The table below collects the minimum direct gap, electron affinity and ionisation energy of 7 films that contain germanium, all of them calculated with LAK in VASP. The crystal structures used here had been relaxed beforehand with PBE.

\begin{tabular}{lrrrrr}
\hline
crystal & crystal structure & film & minimum direct gap (eV) & electron affinity (eV) & ionisation energy (eV) \\
\hline
SiGe2Sn(11-20) & R3m & 4.2 Å, H-capped & 2.432 & 2.9 & 5.199 \\
SiGeO4(010) & Cmmm & 9.3 Å & 2.553 & 5.4 & 7.921 \\
SiGe(110) & zinc blende & 9.9 Å, H-capped & 1.690 & 3.1 & 4.770 \\
MgGeN2(100) & Pna2\_1 & 13.9 Å & 1.797 & 3.3 & 5.057 \\
GeO2(100) & rutile & 6.7 Å & 2.975 & 6.1 & 8.931 \\
CaGaGeH(11-20) & P3m1 & 10.4 Å & 0.877 & 3.6 & 4.308 \\
Ge2Sn2Te3Se(010) & Cm & 10.8 Å & 0.838 & 3.9 & 4.699 \\
\hline
\end{tabular}

The ionisation energy and the minimum direct gap tend to go together: where the ionisation energy is higher, the minimum direct gap is mostly larger as well. The tendency does not hold everywhere. Compared with CaGaGeH(11-20), Ge2Sn2Te3Se(010) has the higher ionisation energy (4.699 eV against 4.308 eV) but a minimum direct gap that is smaller, 0.838 eV against 0.877 eV. Among these crystals the minimum direct gap is largest for GeO2(100), at 2.975 eV, and smallest for Ge2Sn2Te3Se(010), at 0.838 eV.